## Calculated volume per atom, minimum direct gap and density of crystals that contain sulfur

We calculated the volume per atom, minimum direct gap and density of 17 crystals that contain sulfur with optB88-vdW, using SIESTA, and collect the results in the table below. The mean atomic mass is determined by the composition and is therefore not an outcome of the calculations.

| crystal | structure | volume per atom (Å³) | mean atomic mass (u) | minimum direct gap (eV) | density (g/cm³) |
|---|---|---|---|---|---|
| H3C4S2NO | P-1 | 11.799 | 13.2 | 0.9 | 1.86 |
| SiS2 | Ibam | 24.134 | 30.7 | 2.7 | 2.11 |
| KS | P-62m | 30.274 | 35.6 | 1.7 | 1.95 |
| Mg7Se3S4 | R3m | 24.926 | 38.2 | 2.8 | 2.55 |
| TiSnS4 | P-3m1 | 21.407 | 49.1 | 0.5 | 3.81 |
| Ge3SnS4 | Pm | 23.122 | 58.1 | 1.3 | 4.17 |
| In2S3 | R-3m | 23.297 | 65.2 | 0.8 | 4.64 |
| AlBiS3 | R3c | 22.182 | 66.4 | 1.7 | 4.97 |
| Zn5TeSe2S2 | I-4m2 | 23.663 | 67.7 | 1.0 | 4.75 |
| Rb2S | antifluorite | 38.564 | 67.7 | 2.3 | 2.91 |
| WMoS4 | R3m | 18.297 | 68.0 | 1.5 | 6.17 |
| WMoS4 | Cc | 18.396 | 68.0 | 1.2 | 6.14 |
| Zn6Se5S | R3 | 23.407 | 68.3 | 1.3 | 4.84 |
| TiTl2As2S6 | P-3 | 25.250 | 72.6 | 1.1 | 4.78 |
| GeBiSbS4 | Cm | 24.613 | 75.9 | 0.3 | 5.12 |
| SnSeS | P2/m | 25.195 | 76.6 | 0.5 | 5.05 |
| HfS2 | P6_3mc | 22.424 | 80.9 | 1.8 | 5.99 |

With a density of 6.17 g/cm³, WMoS4 (R3m) stands at the upper end of the range, while H3C4S2NO, at 1.86 g/cm³, marks the lower end. For the majority of entries, a crystal whose mean atomic mass is higher than that of another also has a higher density. Comparing SnSeS and WMoS4 (R3m) shows a deviation from this behaviour, since SnSeS combines a higher mean atomic mass (76.6 u against 68.0 u) with a density that is lower (5.05 g/cm³ against 6.17 g/cm³). The lower density of SnSeS despite its heavier atoms follows from the room they occupy: the volume per atom is 25.195 Å³, against 18.297 Å³ for WMoS4 (R3m). As density equals the mean atomic mass divided by the volume per atom, the larger volume outweighs the larger mass.